The table below lists the density, band gap and volume per atom of 8 crystals that contain phosphorus, as calculated with r2SCAN in the unnamed code. The mean atomic mass follows from the formula and is therefore not a calculated result.

```
crystal        structure  mean atomic mass (u)  density (g/cm³)  band gap (eV)  volume per atom (Å³)
SrSnP             P4/nmm                    79              4.6          0.000                28.703
GeSn2P4           P2_1/m                    62              3.8          0.000                27.430
ZnSiP2            Pmn2_1                    39              3.4          0.000                19.061
Al4In2Sb4AsP          Cm                    78              4.5          0.171                28.548
AlGa2In3As3P3       P31c                    69              4.7          0.629                24.241
AlGa2BP4              Pm                    38              3.5          1.017                18.012
Mg3P2              Pn-3m                    27              2.1          1.400                21.511
Ag5PS4ICl             Pm                    72              5.2          1.686                22.857
```

In general, a higher mean atomic mass goes together with a larger volume per atom. Not every pair follows this pattern. For Ag5PS4ICl the mean atomic mass is 72 u and for GeSn2P4 it is 62 u, so Ag5PS4ICl has the higher mean atomic mass, yet the volume per atom of Ag5PS4ICl, 22.857 Å³, is smaller than the 27.430 Å³ of GeSn2P4.